**Table of volume per atom and density of states at the Fermi level for elemental crystals**

Here we list volume per atom and density of states at the Fermi level for 9 elemental crystals. The calculations used PBEsol and were run in VASP.

| crystal | structure | volume per atom (Å³) | DOS at the Fermi level (states/eV per atom) |
|---|---|---|---|
| In | Pm-3m | 27.288 | 0.542 |
| Ta | fcc | 18.235 | 1.173 |
| Ru | fcc | 13.375 | 1.052 |
| Sn | P6_3/mmc | 34.894 | 0.035 |
| Fe | fcc | 9.892 | 1.664 |
| Ge | Pm-3m | 18.956 | 0.474 |
| Pd | fcc | 14.520 | 2.431 |
| Ni | P6_3/mmc | 10.380 | 1.836 |
| Ru | bcc | 13.738 | 1.939 |

Crystals with a larger volume per atom mostly have a lower density of states at the Fermi level. There are exceptions. The trend does not hold for Pd and Fe. Volume per atom: 14.520 Å³ for Pd, 9.892 Å³ for Fe. Density of states at the Fermi level: 2.431 states/eV per atom for Pd, 1.664 states/eV per atom for Fe. So Pd has the larger volume per atom, but its density of states at the Fermi level is higher. Among these crystals, the volume per atom of Sn is largest, at 34.894 Å³. The volume per atom of Fe is smallest, at 9.892 Å³.